The following table contains 15 crystals that contain niobium. For each, the maximum zone-centre phonon frequency without LO shift, minimum optical phonon frequency, density and mean nearest-neighbour distance were computed with SevenNet-l3i5 in SevenNet 0.13.0.

| crystal | max. phonon at Γ, no LO shift (cm⁻¹) | min. optical phonon at Γ (cm⁻¹) | density (g/cm³) | mean nearest-neighbour distance (Å) |
|---|---|---|---|---|
| TaNb (Cmmm) | 185.3 | 100 | 12.422 | 2.8724 |
| NbMo3 (Cmmm) | 222.0 | 73 | 9.637 | 2.7165 |
| ScNbFe2Mo2 (Imm2) | 317.4 | 73 | 7.843 | 2.6391 |
| Nb2AsP (Imm2) | 331.5 | 138 | 7.078 | 2.5831 |
| Nb2V2SiGe (P4mm) | 391.8 | 102 | 7.058 | 2.5792 |
| ZrNbC (P3m1) | 521.7 | 152 | 6.860 | 2.2378 |
| NbN (WC type) | 539.9 | 434 | 7.988 | 2.2476 |
| HfNbSiC (R3m) | 542.6 | 129 | 8.694 | 2.3546 |
| Nb4VN5 (I4/m) | 558.9 | −68 | 7.733 | 2.1230 |
| Na2TaNbO6 (C2) | 717.5 | 54 | 4.904 | 2.0645 |
| ZrNb3O8 (Cm) | 778.6 | 49 | 4.762 | 1.9869 |
| Sr3MgNb2O9 (P-3m1) | 810.9 | −71 | 5.109 | 2.1614 |
| MgNb2O6 (P4_2/mnm) | 814.8 | −104 | 4.742 | 2.0176 |
| YNbCd2O6 (Fm-3m) | 844.6 | −269 | 5.663 | 2.2052 |
| NbVO5 (Pmn2_1) | 946.0 | 20 | 3.845 | 1.7941 |

A larger mean nearest-neighbour distance mostly goes together with a lower maximum zone-centre phonon frequency without LO shift in this table. One departure from the trend concerns YNbCd2O6 and Na2TaNbO6. With a mean nearest-neighbour distance of 2.2052 Å, YNbCd2O6 lies above Na2TaNbO6 at 2.0645 Å, but its maximum zone-centre phonon frequency without LO shift, 844.6 cm⁻¹, is higher than that of Na2TaNbO6, 717.5 cm⁻¹. Of the crystals in the table, NbVO5 has the highest maximum zone-centre phonon frequency without LO shift at 946.0 cm⁻¹, and TaNb the lowest at 185.3 cm⁻¹.

A negative value among the phonon frequencies stands for an imaginary frequency. It follows that the structure is unstable in the form in which it was calculated.